Densities of states near the Fermi level of crystals of space group Pmm2

The table listed the densities of states near the Fermi level of 15 crystals of space group Pmm2, calculated with WC in FLEUR MaX-R8.1. The crystal structures had been relaxed beforehand with PBE. The mean atomic mass listed for each crystal followed from its formula and was not computed.

```
crystal      mean atomic mass (u)  DOS within 0.2 eV of the Fermi level (states/eV per atom)
Mn2CrCo                     55.20                                                       1.22
ScTa2V                     114.45                                                       1.14
ScHf2V                     113.22                                                       1.12
LiZrNbAg                    74.73                                                       0.95
Fe3Co5                      57.78                                                       0.89
Fe2Ni2PdPt3                115.09                                                       0.88
Ta3NbC4                     85.47                                                       0.84
Ti2CN                       30.44                                                       0.77
CrMoN2                      43.99                                                       0.65
ZrTiMo2Si4                  55.42                                                       0.56
NiCuSnBi                   112.48                                                       0.53
In3Sb                      116.55                                                       0.50
Ti2NbAl5                    40.44                                                       0.50
Ag3Sb                      111.34                                                       0.29
TaWCN                       97.70                                                       0.09
```

No clear relation between the mean atomic mass and the density of states near the Fermi level appeared in this table. Mn2CrCo showed the highest density of states near the Fermi level in the table (1.22 states/eV per atom), while the lowest density of states near the Fermi level, 0.09 states/eV per atom, was found for TaWCN.